The table below lists volume per atom and density for 11 crystals that contain tin, calculated with PET-OMat-S+D3(BJ) in UPET 0.3.1.

\begin{tabular}{lrrr}
\hline
crystal & structure & volume per atom (Å³) & density (g/cm³) \\
\hline
GeSnS4 & I4\_1/a & 23.60 & 3.7 \\
CdSnSbP & R3m & 29.77 & 5.4 \\
HfSn3Se4S4 & Pm & 24.06 & 5.6 \\
Cs2SnPbI6 & P4/m & 47.19 & 4.8 \\
Ba2TiSnO6 & Fm-3m & 13.63 & 6.5 \\
ScSn2BiO6 & Imm2 & 15.00 & 6.5 \\
SnSeS & Cm & 24.27 & 5.2 \\
MgSn5O6 & P4mm & 16.99 & 5.8 \\
Ga2SnO4 & Ama2 & 15.07 & 5.1 \\
ZnSnN2 & P-4m2 & 13.58 & 6.5 \\
Cs6ZnSnSe6 & Cm & 40.25 & 4.3 \\
\hline
\end{tabular}

The data indicate that a lower density is usually found alongside a larger volume per atom. Compared with GeSnS4, CdSnSbP has a larger volume per atom, 29.77 Å³ against 23.60 Å³. Its density, however, is higher: 5.4 g/cm³ against 3.7 g/cm³. Comparing CdSnSbP with GeSnS4: the volume per atom is larger for CdSnSbP, but so is the mean atomic mass, 96 u against 53 u. With density given by mass over volume per atom, the heavier atoms make CdSnSbP the denser of the two. With a volume per atom of 23.60 Å³, GeSnS4 is close to HfSn3Se4S4 (24.06 Å³). The density of the two is nonetheless quite different, 3.7 g/cm³ for GeSnS4 and 5.6 g/cm³ for HfSn3Se4S4. The mean density is 6.0 g/cm³ among the 4 crystals that contain oxygen and 5.1 g/cm³ among the remainder.